Films with (111) faces: computed density of states near the Fermi level and work function

This memo covers 8 films with (111) faces. For each one the table gives density of states near the Fermi level and work function, as calculated with PBE in SIESTA 5.4.2. We did not relax the structures in this step. That had already been done with PBEsol.

```
crystal,crystal structure,film,DOS within 0.2 eV of the Fermi level (states/eV per atom),work function (eV)
NiSi2(111),fluorite,9.3 Å,0.332,4.455
W(111),bcc,10.9 Å,0.477,3.649
ScIr3(111),Cu3Au type,11.2 Å,1.028,4.216
Fe(111),bcc,7.2 Å,1.070,3.594
GaFe3(111),Cu3Au type,4.2 Å,1.114,4.614
AuPd3(111),Cu3Au type,4.5 Å,1.587,5.346
TaCo3(111),Cu3Au type,6.2 Å,1.754,4.704
Pd(111),–,"13 Å, Pd at the surface",2.169,5.206
```

In most cases a higher density of states near the Fermi level goes along with a larger work function. Fe(111) goes against this: its density of states near the Fermi level is higher than that of NiSi2(111) (1.070 states/eV per atom against 0.332 states/eV per atom), yet its work function is smaller (3.594 eV against 4.455 eV). The density of states near the Fermi level is highest for Pd(111), at 2.169 states/eV per atom, and lowest for NiSi2(111), at 0.332 states/eV per atom.